### The mean nearest-neighbour distance and surface energy of films that contain mercury

For 10 films that contain mercury, the following table gives the mean nearest-neighbour distance and surface energy as calculated with PET-OMAD-S in UPET.

| crystal | crystal structure | film | mean nearest-neighbour distance (Å) | surface energy (J/m²) |
|---|---|---|---|---|
| ZnHgO2(11-20) | P3m1 | 5.1 Å | 1.91 | 0.46 |
| HgP4(010) | P2_1/c | 15.6 Å | 2.26 | 0.61 |
| Zn3Hg2SeS4(010) | Imm2 | 4.0 Å | 2.31 | 0.29 |
| Zn2HgSeS2(100) | Imm2 | 7.9 Å | 2.33 | 0.33 |
| CdHgS2(11-20) | R3m | 4.1 Å | 2.45 | 0.27 |
| Zn4HgTe2Se3(11-20) | R3m | 4.2 Å | 2.45 | 0.21 |
| ZnCd2Hg2Te5(11-20) | R3m | 4.6 Å | 2.69 | 0.19 |
| MgHg4Te5(100) | I-4m2 | 9.2 Å | 2.76 | 0.18 |
| KHgS(001) | C2/m | 21.3 Å | 2.81 | 0.15 |
| KHg2(110) | Imma | 8.6 Å | 3.13 | 0.31 |

The surface energy and the mean nearest-neighbour distance mostly pull in opposite directions here: a higher surface energy usually comes with a smaller mean nearest-neighbour distance. Not all crystals follow this pattern. The surface energy is higher for KHg2(110) (0.31 J/m²) than for Zn4HgTe2Se3(11-20) (0.21 J/m²), whereas the mean nearest-neighbour distance of KHg2(110) (3.13 Å) is larger than that of Zn4HgTe2Se3(11-20) (2.45 Å).